Calculated Young's modulus and elastic constant C12 of crystals of four elements

Here are 13 crystals of four elements, each with its Young's modulus and elastic constant C12 as calculated using MACE-MPA-0 in MACE 0.3.16.

| crystal | structure | Young's modulus (GPa) | C12 (GPa) |
|---|---|---|---|
| HfNbMo2N4 | P4/mmm | 145.27 | 337 |
| ZnCoRuGe | F-43m | 177.66 | 151 |
| CsLuTi2O6 | P4/mmm | 140.34 | 148 |
| HfAl2PbO6 | P4/mmm | 255.59 | 143 |
| InCuSn2O6 | R3 | 121.48 | 122 |
| ZrTi2Pb3O9 | P-3m1 | 162.69 | 89 |
| Ba2HfTaO6 | P4/mmm | 204.77 | 89 |
| Sr2LiReO6 | Fm-3m | 122.70 | 72 |
| AlInBAs3 | P3m1 | 68.53 | 53 |
| CeCuAgGe2 | I-4m2 | 108.43 | 48 |
| GaInSbAs | R3m | 57.81 | 33 |
| CsScPBr | R3m | 39.46 | 28 |
| Al2Ga2Sb3P | P-4m2 | 73.09 | 25 |

The elastic constant C12 spans the range from 25 GPa for Al2Ga2Sb3P to 337 GPa for HfNbMo2N4. As a loose trend, the elastic constant C12 is higher in those crystals whose Young's modulus is higher. The comparison of Ba2HfTaO6 with CsLuTi2O6 goes against the trend. With 204.77 GPa to 140.34 GPa, Ba2HfTaO6 has the higher Young's modulus, but with 89 GPa to 148 GPa, its elastic constant C12 is the lower of the two. HfAl2PbO6 and HfNbMo2N4 break the pattern too: HfAl2PbO6 has the higher Young's modulus (255.59 GPa against 145.27 GPa), yet its elastic constant C12, at 143 GPa, is lower than that of HfNbMo2N4 (337 GPa). A mean elastic constant C12 of 190 GPa for the 3 crystals that contain hafnium compares with 77 GPa for all the others.